**Values of band gap on the k-point mesh and volume per atom across crystals of space group Cmcm**

For this entry we calculated the band gap on the k-point mesh and volume per atom of 10 crystals of space group Cmcm, using PBE+U as implemented in VASP. Zero stands for any gap under 0.1 eV. No calculation is needed for the mean atomic mass: it follows from the chemical formula.

| crystal | gap on the k-point mesh (eV) | volume per atom (Å³) | mean atomic mass (u) |
|---|---|---|---|
| Sr3CoMo2O9 | 1.5 | 13.3 | 43.85 |
| EuNi5P3 | 0.0 | 13.5 | 59.82 |
| MnWO3F2 | 3.2 | 14.1 | 46.40 |
| Na4VHgO5 | 0.8 | 14.4 | 38.50 |
| CsZrCoF7 | 3.2 | 15.7 | 41.61 |
| GdAl8Cd2Ir2 | 0.0 | 17.2 | 75.57 |
| CsK2CrO3 | 1.5 | 20.5 | 44.44 |
| GdAg3P3 | 0.0 | 21.2 | 81.97 |
| Gd3Al2Ge2 | 0.0 | 23.1 | 95.85 |
| Rb2EuIn7 | 0.0 | 32.3 | 112.66 |

No crystal in the table has a volume per atom above that of Rb2EuIn7 (32.3 Å³) or below that of Sr3CoMo2O9 (13.3 Å³). There is a rough trend in the table: a larger volume per atom mostly comes with a higher mean atomic mass. For CsZrCoF7 and EuNi5P3 the rule breaks down. The volume per atom is 15.7 Å³ for CsZrCoF7 and 13.5 Å³ for EuNi5P3, while the mean atomic mass is 41.61 u for CsZrCoF7 and 59.82 u for EuNi5P3, so the mean atomic mass of CsZrCoF7 is lower.